### Mean nearest-neighbour distance, maximum zone-centre phonon frequency without LO shift and density calculated for crystals that contain titanium

For this part of the report, 8 crystals that contain titanium were calculated with revPBE in SIESTA, and their mean nearest-neighbour distance, maximum zone-centre phonon frequency without LO shift and density are given in the table.

```
crystal	structure	mean nearest-neighbour distance (Å)	max. phonon at Γ, no LO shift (cm⁻¹)	density (g/cm³)
TiPt	CsCl type	2.770	124	12.33
TiTaRu2	Heusler	2.725	214	11.49
TiVGe4	F222	2.638	296	6.71
TiSi	rock salt	2.564	385	3.74
Ti3AlC	Pm-3m	2.276	674	4.08
BaTiO3	Amm2	2.068	575	5.58
TiWO4	Cmmm	1.998	639	7.30
MgTiAl2O6	R-3	1.901	730	3.55
```

Crystals with a higher maximum zone-centre phonon frequency without LO shift tended to have a smaller mean nearest-neighbour distance. An exception to this was Ti3AlC: its maximum zone-centre phonon frequency without LO shift (674 cm⁻¹) was higher than that of BaTiO3 (575 cm⁻¹), but its mean nearest-neighbour distance (2.276 Å) was larger than that of BaTiO3 (2.068 Å). The largest mean nearest-neighbour distance in the table was found for TiPt, at 2.770 Å, while the smallest mean nearest-neighbour distance was that of MgTiAl2O6, at 1.901 Å.